Table of defect formation energy and maximum atomic spin moment for point defects in crystals that contain cobalt

Below are the defect formation energy and maximum atomic spin moment of 12 point defects in crystals that contain cobalt. All values come from calculations with PBEsol in the unnamed code.

\begin{tabular}{lrrrr}
\hline
crystal & crystal structure & defect & defect formation energy (eV) & max. spin moment of an atom (μB) \\
\hline
HfTiCo2Sb2 & R3m & Co-on-Hf antisite, cell of 24 atoms & 3.537 & 2.216 \\
LiCo2 & P6\_3/mmc & Li-on-Co antisite (site 1 of 2), cell of 36 atoms & 0.759 & 1.644 \\
FeCoB & Ima2 & Co-on-Fe antisite, +1.5\% biaxial strain in the (001) plane, cell of 24 atoms & 0.221 & 1.959 \\
Mg2Co3Ni3C2 & P-4m2 & Co-on-Mg antisite (next to 4 Co and 8 Ni), cell of 40 atoms & 1.966 & 2.080 \\
Al2CoCu & P4/mmm & Al-on-Cu antisite, cell of 32 atoms & 0.930 & 0.335 \\
Al4CoNiPt2 & Amm2 & Co-on-Al antisite (site 1 of 2), +1.5\% biaxial strain in the (001) plane, cell of 32 atoms & 1.713 & 1.401 \\
CrCoS2Br2 & – & Co vacancy, sheet, cell of 35 atoms & 1.889 & 2.498 \\
CoCuPt2 & Pmmm & Cu vacancy, cell of 31 atoms & 1.411 & 2.064 \\
FeCoB2 & Pmn2\_1 & Fe vacancy, cell of 31 atoms & 1.849 & 1.268 \\
CoRh & WC type & Rh vacancy, +2\% biaxial strain in the (0001) plane, cell of 35 atoms & 2.633 & 1.941 \\
LaTbCo4 & F-43m & La-on-Tb antisite, cell of 24 atoms & 0.487 & 5.875 \\
VAlCo2 & Heusler & Co vacancy, cell of 31 atoms & 1.353 & 0.971 \\
\hline
\end{tabular}

Sorting the crystals by maximum atomic spin moment leaves the defect formation energy without any clear order, so the two appear unrelated in this set. With 3.537 eV, the defect formation energy of the Co-on-Hf antisite in HfTiCo2Sb2 is the highest in the table. The defect formation energy of the Co-on-Fe antisite in FeCoB, 0.221 eV, is the lowest.

All defects are taken as neutral. Their energies refer to atoms exchanged with the pure elements.